Each row is one of 11 crystals of space group C2, with its mean nearest-neighbour distance, band gap and maximum zone-centre phonon frequency without LO shift as calculated with r2SCAN in the unnamed code.

```json
[
  {"crystal": "Si2GeO6", "mean nearest-neighbour distance (Å)": 1.63, "band gap (eV)": 5.58, "max. phonon at Γ, no LO shift (cm⁻¹)": 1121},
  {"crystal": "Sn2CO6", "mean nearest-neighbour distance (Å)": 1.63, "band gap (eV)": 2.05, "max. phonon at Γ, no LO shift (cm⁻¹)": 1045},
  {"crystal": "Si5C7", "mean nearest-neighbour distance (Å)": 1.75, "band gap (eV)": 0.29, "max. phonon at Γ, no LO shift (cm⁻¹)": 988},
  {"crystal": "Li2ZnSiSe2S2", "mean nearest-neighbour distance (Å)": 2.27, "band gap (eV)": 2.70, "max. phonon at Γ, no LO shift (cm⁻¹)": 512},
  {"crystal": "Li2Al2SeS3", "mean nearest-neighbour distance (Å)": 2.32, "band gap (eV)": 3.84, "max. phonon at Γ, no LO shift (cm⁻¹)": 435},
  {"crystal": "Al2Au2SeS3", "mean nearest-neighbour distance (Å)": 2.31, "band gap (eV)": 2.24, "max. phonon at Γ, no LO shift (cm⁻¹)": 418},
  {"crystal": "Si5Ge6Sn", "mean nearest-neighbour distance (Å)": 2.42, "band gap (eV)": 0.70, "max. phonon at Γ, no LO shift (cm⁻¹)": 409},
  {"crystal": "HfSi5Ge6", "mean nearest-neighbour distance (Å)": 2.42, "band gap (eV)": 0.63, "max. phonon at Γ, no LO shift (cm⁻¹)": 395},
  {"crystal": "ZrSi5Ge6", "mean nearest-neighbour distance (Å)": 2.42, "band gap (eV)": 0.60, "max. phonon at Γ, no LO shift (cm⁻¹)": 394},
  {"crystal": "In4SeS5", "mean nearest-neighbour distance (Å)": 2.58, "band gap (eV)": 0.73, "max. phonon at Γ, no LO shift (cm⁻¹)": 334},
  {"crystal": "Ga2Cu2Te3S", "mean nearest-neighbour distance (Å)": 2.41, "band gap (eV)": 0.77, "max. phonon at Γ, no LO shift (cm⁻¹)": 301}
]
```

There's a trend here: go to a larger mean nearest-neighbour distance and the maximum zone-centre phonon frequency without LO shift tends to be lower. Take Si5Ge6Sn and Ga2Cu2Te3S, though. The mean nearest-neighbour distance of Si5Ge6Sn is larger, 2.42 Å to 2.41 Å, but its maximum zone-centre phonon frequency without LO shift, at 409 cm⁻¹, is higher than the 301 cm⁻¹ of Ga2Cu2Te3S. Nothing in the table has a maximum zone-centre phonon frequency without LO shift above that of Si2GeO6, 1121 cm⁻¹, or below that of Ga2Cu2Te3S, 301 cm⁻¹. Whether all of these crystals can be made is not something these calculations show, and some are known only on paper.